This page collects calculated volume per atom, band gap and density for 10 crystals that contain cadmium. The calculations used r2SCAN as implemented in VASP 6.6.1.

| crystal | structure | volume per atom (Å³) | band gap (eV) | density (g/cm³) |
|---|---|---|---|---|
| Mg2CdWO6 | Imm2 | 14.9 | 2.14 | 4.90 |
| HfCd2 | cubic Laves | 20.7 | 0.00 | 10.79 |
| YCdGe | P6_3/mmc | 22.2 | 0.00 | 6.83 |
| CdCu2SnSe4 | Ama2 | 24.7 | 0.00 | 5.66 |
| Cd4SeS3 | Pm | 26.3 | 1.38 | 4.93 |
| CdHgSeS | Pmm2 | 27.5 | 0.31 | 6.40 |
| NaCdCl3 | cubic perovskite | 27.7 | 2.57 | 2.90 |
| Cd6Se5S | Cm | 28.3 | 1.05 | 5.38 |
| CdHg4Se5 | Imm2 | 29.5 | 0.00 | 7.36 |
| Cd2TeSe | I-42d | 31.9 | 1.02 | 5.61 |

There is a general tendency for the density to be lower in crystals where the band gap is larger. An exception appears with CdHgSeS, whose band gap of 0.31 eV exceeds that of CdCu2SnSe4 (0.00 eV). Its density, 6.40 g/cm³, is nevertheless higher than that of CdCu2SnSe4, 5.66 g/cm³.